## Results for crystals that contain nitrogen: elastic constant C12, shear modulus and minimum optical phonon frequency

For 16 crystals that contain nitrogen, the elastic constant C12, shear modulus and minimum optical phonon frequency were calculated with SevenNet-l3i5, using SevenNet. The results are given in the table below.

```
crystal    structure  C12 (GPa)  shear modulus (GPa)  min. optical phonon at Γ (cm⁻¹)
Ti2VCN2         P3m1      196.8                  147                              158
Al5GaN6           R3      132.4                  111                              198
HfTi4CrN6       P3m1      180.8                   85                               58
VNi3N          Pm-3m      205.9                   43                             -124
AlInSbN          R3m       51.2                   15                               57
TiVCN         P4/mmm      221.7                  149                              146
ZrHf2TiN4       P4mm      214.8                  123                               98
Hf2CrN3        P-3m1      285.9                  109                               66
NbMoCN          P3m1      251.9                  105                               47
NbMoCN        P4/mmm      341.4                   77                             -131
SrMg2N2         P4mm       19.5                   20                               45
Sn3N4           P31c       81.3                   42                               64
W2MoN3         P-6m2      300.4                   99                               59
NbMo3CN3        P3m1      272.9                  117                               65
Mg2InN          R-3m       56.7                   25                               48
Zr2HfTiN4      I-4m2      140.4                  128                              140
```

The shear modulus and the minimum optical phonon frequency mostly move in the same direction. A crystal with a higher shear modulus usually also has a higher minimum optical phonon frequency. Compare NbMoCN (P3m1) and Sn3N4: the shear modulus is higher for NbMoCN (P3m1) (105 GPa as opposed to 42 GPa), yet the minimum optical phonon frequency of NbMoCN (P3m1) is lower, at 47 cm⁻¹ against 64 cm⁻¹. The 5 crystals that contain titanium have a mean shear modulus of 126 GPa. For the others, the mean is 69 GPa.

For reading the phonon table: a negative frequency is an imaginary one, and its presence means that this form of the structure is not stable.